## A survey of films with (100) faces by calculated surface energy and mean nearest-neighbour distance

Calculations with PET-OMat-S+D3(BJ) in UPET supply the surface energy and mean nearest-neighbour distance of the 6 films with (100) faces gathered in the following table.

```
crystal         crystal structure    film  surface energy (J/m²)  mean nearest-neighbour distance (Å)
Ga2O3(100)                   C2/m  18.2 Å                  0.730                               1.8795
ZnCl2(100)                 Pna2_1  12.8 Å                  0.387                               2.2298
GaAlP2(100)                 P-4m2  17.3 Å                  1.100                               2.3464
TaP2(100)                    C2/m  11.6 Å                  2.742                               2.4085
Al5Sb2P3(100)               I-4m2   8.1 Å                  0.876                               2.4114
ZnHg2TeS2(100)               Imm2   6.4 Å                  0.405                               2.4408
```

Of the crystals listed, ZnHg2TeS2(100) has the largest mean nearest-neighbour distance, 2.4408 Å, and Ga2O3(100) the smallest, 1.8795 Å. In this table the surface energy and the mean nearest-neighbour distance show no clear relation.